## Crystals of space group I4mm that contain antimony and their density and lattice parameter a

Each row of the table is one of 9 crystals of space group I4mm that contain antimony. The columns give the density and lattice parameter a from SevenNet-l3i5 calculations. SevenNet was used for all of them.

```
crystal         density (g/cm³)  a (Å)
TaSbO5                      4.8   5.35
Na4Zn4Sb2AsP                4.3   6.06
TaNb3Ge4Sb2As2              8.6   5.19
GaIn4SbAs4                  6.4   4.06
Ca4SbPO                     3.2   4.60
TaNb3Zn2Ge4Sb2              8.4   5.17
TaNb3Ge4Bi2Sb2              9.7   5.36
TaNb3Ge4Sn2Sb2              8.9   5.27
TaNb3In2Ge4Sb2              8.7   5.25
```

For these crystals, the density and the lattice parameter a appear unrelated. The highest density in the table is that of TaNb3Ge4Bi2Sb2. The lowest is that of Ca4SbPO.